Calculated volume per atom, birefringence and electronic permittivity for crystals that contain barium

For 6 crystals that contain barium, the table gives the volume per atom, birefringence and electronic permittivity. These values come from calculations with PBEsol, carried out in Quantum ESPRESSO 7.5. The mean atomic mass in the table is taken from the formula rather than from the calculations.

```
crystal                    mean atomic mass (u)  volume per atom (Å³)  birefringence, extraordinary less ordinary index  electronic relative permittivity
BaLiF3 (cubic perovskite)                    40                  12.5                                             0.000                               2.7
BaTiF6 (R-3m)                                37                  14.2                                             0.048                               2.7
Ba2CaWO6 (I4/m)                              59                  14.6                                             0.015                               4.6
Ba2LaTaO6 (R-3)                              69                  15.9                                            -0.029                               4.7
Ba2ClF3 (Pn-3m)                              61                  23.3                                             0.000                               2.6
BaSr3Te4 (Pm-3m)                            114                  37.7                                             0.000                               6.3
```

No crystal in the table exceeds BaSr3Te4 in volume per atom, which reaches 37.7 Å³ there, and none falls below BaLiF3, at 12.5 Å³. There is a tendency here: where the mean atomic mass is higher, the volume per atom is mostly larger as well. BaLiF3 does not fit this tendency: its mean atomic mass is higher than that of BaTiF6 (40 u against 37 u), yet its volume per atom is smaller (12.5 Å³ against 14.2 Å³).